### Comparing films that contain tungsten by net spin moment per atom and band gap

Here are 7 films that contain tungsten with their net spin moment per atom and band gap. Every value comes from an r2SCAN calculation run in VASP. The atomic positions and cell shapes come from an earlier relaxation with PBEsol.

| crystal | crystal structure | film | net moment per atom (μB) | band gap (eV) |
|---|---|---|---|---|
| NiWO4(001) | P2/c | 4.9 Å | 0.33 | 1.90 |
| Mn2AlW(110) | Heusler | 8.3 Å | 0.75 | 0.00 |
| Cr3W2B10(11-20) | – | 7 Å, W at the surface | 0.36 | 0.00 |
| Fe3W(111) | Cu3Au type | 6.2 Å | 1.13 | 0.00 |
| VWSi3Ge(010) | Amm2 | 6.8 Å | 0.29 | 0.00 |
| MnWO4(001) | P2/c | 10.0 Å | 0.83 | 1.50 |
| Co5W4Si6(110) | – | 9 Å, W at the surface | 0.22 | 0.00 |

No crystal in the table exceeds the net spin moment per atom of Fe3W(111), at 1.13 μB, and none falls below that of Co5W4Si6(110), at 0.22 μB. In this table, band gap and net spin moment per atom show no clear connection.